### Values of volume per atom and Poisson's ratio in crystals of space group R3m

The table covers 9 crystals of space group R3m. Their volume per atom and Poisson's ratio were obtained from calculations with MACE-MPA-0+D3(BJ) in MACE.

| crystal | volume per atom (Å³) | Poisson's ratio |
|---|---|---|
| Zn2Cd2Te3Se | 30.28 | 0.35 |
| ZrGe2SnO6 | 14.32 | 0.34 |
| Al2GaIn4P7 | 23.40 | 0.31 |
| Bi2Te2Se | 32.11 | 0.29 |
| SrTiO3 | 12.07 | 0.27 |
| GaIn3Se2S2 | 27.08 | 0.26 |
| GaInSe2 | 27.09 | 0.25 |
| GaInSeS | 26.15 | 0.24 |
| GaInS2 | 24.28 | 0.23 |

Zn2Cd2Te3Se marks the upper end of the Poisson's ratio range with 0.35, and GaInS2 the lower end with 0.23. The volume per atom does not follow the Poisson's ratio in any clear way. Splitting the table into the 3 crystals that contain sulfur and the rest gives mean Poisson's ratios of 0.24 and 0.30. Synthesisability is outside the scope of these calculations, and some entries are hypothetical.